### Band gaps of crystals that contain tungsten

This report covers 8 crystals that contain tungsten. Their band gaps were obtained from LDA calculations carried out with FLEUR. The crystal structures were relaxed beforehand with rVV10, a different method from the one used for these values. The mean atomic mass is not a calculated property here. It is taken straight from the composition given by the formula.

| crystal | structure | band gap (eV) | mean atomic mass (u) |
|---|---|---|---|
| WTe2 | R3m | 0.87 | 146.3 |
| W2Te3Se | P3m1 | 0.69 | 138.2 |
| WSe2 | R3m | 0.96 | 113.9 |
| WMoSe4 | P-3m1 | 0.82 | 99.3 |
| W3MoSe2S6 | P3m1 | 0.38 | 83.1 |
| WS2 | R3m | 0.95 | 82.7 |
| WO2 | R3m | 0.89 | 71.9 |
| WSnS4 | P-6m2 | 0.00 | 71.8 |

- The band gap does not follow the mean atomic mass in any clear way across these crystals.
- Among these crystals, WSnS4 has the smallest band gap, 0.00 eV, while WSe2 has the largest band gap, 0.96 eV.
- The 3 crystals that contain sulfur have a mean band gap of 0.44 eV, the others one of 0.85 eV.
- A similar mean atomic mass does not mean a similar band gap. W3MoSe2S6 and WS2 have 83.1 u and 82.7 u for the mean atomic mass, but 0.38 eV and 0.95 eV for the band gap.